Table of change in volume per atom and gap between filled and empty levels for platinum-doped crystals

Each of the 10 platinum-doped crystals in the table was calculated with HSE06 in the unnamed code, and the columns give the resulting change in volume per atom and gap between filled and empty levels.

```
crystal,crystal structure,defect,change in volume (%),gap between filled and empty levels (eV)
GaSb,zinc blende,"Pt-doped, cell of 32 atoms",-0.380,0.00
AlCuO2,P6_3/mmc,"Pt-doped, cell of 32 atoms",0.465,0.31
ZnSe,wurtzite,"Pt-doped, cell of 36 atoms",0.163,1.04
InGaZnO4,R3m,"Pt-doped, cell of 28 atoms",1.643,1.25
ZnS,wurtzite,"Pt-doped, cell of 36 atoms",0.229,1.29
CuPN2,I-42d,"Pt-doped, cell of 32 atoms",1.724,1.59
Si3N4,P6_3/m,"Pt-doped, cell of 42 atoms",1.282,1.62
Si2N2O,Cmc2_1,"Pt-doped, cell of 40 atoms",0.881,2.02
ZrO2,P4_2/nmc,"Pt-doped, cell of 48 atoms",1.724,4.10
SiO2,P4_2/mnm,"Pt-doped, cell of 48 atoms",2.412,5.08
```

The largest change in volume per atom in the table belongs to Pt-doped SiO2 (2.412 %), the smallest to Pt-doped GaSb (-0.380 %). Most crystals with a larger change in volume per atom also show a larger gap between filled and empty levels, although the pattern is not strict. Pt-doped InGaZnO4 has a larger change in volume per atom than Pt-doped Si2N2O (1.643 % against 0.881 %), yet its gap between filled and empty levels is smaller: 1.25 eV against 2.02 eV.